Calculations with PBE in VASP 6.6.1 give the volume per atom and density of the 10 crystals of space group P4/mmm listed here. The column for mean atomic mass is derived from the formula rather than from the calculations.

```json
[
  {"crystal": "Ir", "mean atomic mass (u)": 192.22, "volume per atom (Å³)": 17.03, "density (g/cm³)": 18.7},
  {"crystal": "TaH", "mean atomic mass (u)": 90.98, "volume per atom (Å³)": 11.54, "density (g/cm³)": 13.1},
  {"crystal": "PtWSe4", "mean atomic mass (u)": 115.80, "volume per atom (Å³)": 20.00, "density (g/cm³)": 9.6},
  {"crystal": "HoO3", "mean atomic mass (u)": 53.23, "volume per atom (Å³)": 12.28, "density (g/cm³)": 7.2},
  {"crystal": "Cd2BiO2", "mean atomic mass (u)": 93.16, "volume per atom (Å³)": 21.52, "density (g/cm³)": 7.2},
  {"crystal": "LiTlF4", "mean atomic mass (u)": 47.89, "volume per atom (Å³)": 12.48, "density (g/cm³)": 6.4},
  {"crystal": "Ba3Mo", "mean atomic mass (u)": 126.98, "volume per atom (Å³)": 39.17, "density (g/cm³)": 5.4},
  {"crystal": "GaAs5", "mean atomic mass (u)": 74.06, "volume per atom (Å³)": 32.01, "density (g/cm³)": 3.8},
  {"crystal": "Al2BN3", "mean atomic mass (u)": 17.80, "volume per atom (Å³)": 11.57, "density (g/cm³)": 2.6},
  {"crystal": "BeH2", "mean atomic mass (u)": 3.68, "volume per atom (Å³)": 5.35, "density (g/cm³)": 1.1}
]
```

Among these crystals, the density is highest for Ir and lowest for BeH2, at 18.7 g/cm³ and 1.1 g/cm³ respectively. The mean atomic mass generally follows the density. A higher density usually comes with a higher mean atomic mass, though not in every case. One counterexample is TaH, whose density of 13.1 g/cm³ is higher than that of Ba3Mo (5.4 g/cm³), although its mean atomic mass, 90.98 u, is lower than the 126.98 u of Ba3Mo. Each atom of Ba3Mo occupies 39.17 Å³ on average, while in TaH the figure is 11.54 Å³. Because density is the mean atomic mass divided by the volume per atom, this makes Ba3Mo the less dense of the two, even though its atoms are heavier. Likewise, the mean atomic mass of LiTlF4 is lower than that of GaAs5 (47.89 u and 74.06 u), even though LiTlF4 has a higher density (6.4 g/cm³ and 3.8 g/cm³). Despite heavier atoms, GaAs5 has the lower density, since they take up more space (32.01 Å³ per atom against 12.48 Å³ for LiTlF4). With density defined as mean atomic mass over volume per atom, the volume difference settles the comparison.